The table below lists the elastic constant C13 and Poisson's ratio of 10 crystals of space group I4mm, calculated at the SevenNet-0 level with SevenNet 0.13.0.

```json
[
  {"crystal": "WSiGe", "C13 (GPa)": 146, "Poisson's ratio": 0.363},
  {"crystal": "BaSrIrO4", "C13 (GPa)": 79, "Poisson's ratio": 0.348},
  {"crystal": "In2Ni3Ag", "C13 (GPa)": 100, "Poisson's ratio": 0.413},
  {"crystal": "ScIrSi3", "C13 (GPa)": 139, "Poisson's ratio": 0.418},
  {"crystal": "BaIn2AuGe", "C13 (GPa)": 34, "Poisson's ratio": 0.401},
  {"crystal": "BaAl2AuGe", "C13 (GPa)": 44, "Poisson's ratio": 0.362},
  {"crystal": "SmMn2AlAs", "C13 (GPa)": 58, "Poisson's ratio": 0.355},
  {"crystal": "GdMn2AlAs", "C13 (GPa)": 65, "Poisson's ratio": 0.374},
  {"crystal": "Sr3ZrOsO7", "C13 (GPa)": 91, "Poisson's ratio": 0.315},
  {"crystal": "BaCo2AsP", "C13 (GPa)": 62, "Poisson's ratio": 0.337}
]
```

Among the crystals in the table, ScIrSi3 has the highest Poisson's ratio (0.418), whereas Sr3ZrOsO7 has the lowest (0.315). The Poisson's ratio does not follow the elastic constant C13 in any evident way across this set.